The table below lists the volume per atom, net spin moment per atom outside the frozen 4f shells and formation energy of 9 crystals that contain cobalt, calculated with PBE in VASP.

| crystal | volume per atom (Å³) | net moment per atom, without frozen 4f (μB) | formation energy (eV/atom) |
|---|---|---|---|
| Nd3Co11B4 (P6/mmm) | 12.3 | 0.40 | −0.28 |
| Nd3Co2Ge3 (Cmcm) | 20.9 | 0.19 | −0.62 |
| Nd2Co4Ge3Sn2 (Cmcm) | 18.6 | 0.07 | −0.33 |
| Er2Ga3Co (P6_3/mmc) | 19.0 | 0.04 | −0.58 |
| Tb2Zr2Co3P8 (P-4m2) | 16.1 | 0.02 | −0.99 |
| Pr2Ho2Co2As5 (P-3m1) | 22.2 | 0.01 | −1.09 |
| Tm2In8Co (P4/mmm) | 23.2 | 0.00 | −0.27 |
| Ho2Co2Si (Fdd2) | 17.6 | 0.00 | −0.52 |
| TbCoGe (Pnma) | 17.6 | 0.00 | −0.65 |

The highest formation energy in the table belongs to Tm2In8Co, with −0.27 eV/atom. The lowest belongs to Pr2Ho2Co2As5, with −1.09 eV/atom. Knowing the net spin moment per atom outside the frozen 4f shells of a crystal in this table says little about its formation energy. The mean formation energy is −0.41 eV/atom over the 3 crystals that contain neodymium and −0.68 eV/atom over the rest.